None of the numbers in this table were measured. They are the work function and density of states near the Fermi level of 16 films with (11-20) faces that contain silicon, computed with PBEsol in GPAW 26.7.0.

| crystal | crystal structure | film | work function (eV) | DOS within 0.2 eV of the Fermi level (states/eV per atom) |
|---|---|---|---|---|
| TiTaAlSi(11-20) | – | 7 Å, Al at the surface | 3.690 | 0.9 |
| Si3Ge3C2(11-20) | P3m1 | 8.4 Å | 4.472 | 0.3 |
| CaAlSi(11-20) | P-6m2 | 8.4 Å | 4.175 | 0.5 |
| NbInSi2(11-20) | R3m | 6.9 Å | 4.560 | 0.5 |
| SiGe5C2(11-20) | P3m1 | 5.4 Å | 4.736 | 0.4 |
| Ca3Al5Cd2Si5(11-20) | – | 10 Å, Cd at the surface | 4.659 | 0.5 |
| CaSi2(11-20) | – | 12 Å, Ca at the surface | 3.988 | 0.2 |
| SiGe2Pb(11-20) | P3m1 | 6.3 Å | 4.898 | 0.5 |
| Si2GeC(11-20) | P3m1 | 8.5 Å | 4.377 | 0.2 |
| Si3C(11-20) | P3m1 | 11.8 Å | 4.609 | 0.2 |
| ZnSiSb2(11-20) | R3m | 6.4 Å | 4.817 | 0.5 |
| CaMgSi(11-20) | – | 9 Å, Mg at the surface | 3.835 | 0.6 |
| YSi2(11-20) | P6/mmm | 6.1 Å | 4.068 | 0.4 |
| TiTaSiC(11-20) | – | 7 Å, C at the surface | 4.797 | 0.6 |
| Si2C(11-20) | P3m1 | 4.8 Å | 5.152 | 0.4 |
| TiTaSi2(11-20) | – | 7 Å, Si at the surface | 4.566 | 0.8 |

The density of states near the Fermi level does not appear to follow the work function in any clear way for this set of crystals. The crystals Si3C(11-20) and TiTaSi2(11-20) have nearly the same work function, 4.609 eV and 4.566 eV, yet their density of states near the Fermi level differs clearly: 0.2 states/eV per atom against 0.8 states/eV per atom. Of the crystals in the table, 4 contain calcium. Their mean work function is 4.164 eV, against 4.562 eV for the others. Of all the crystals in the table, Si2C(11-20) has the largest work function, at 5.152 eV, and TiTaAlSi(11-20) has the smallest, at 3.690 eV.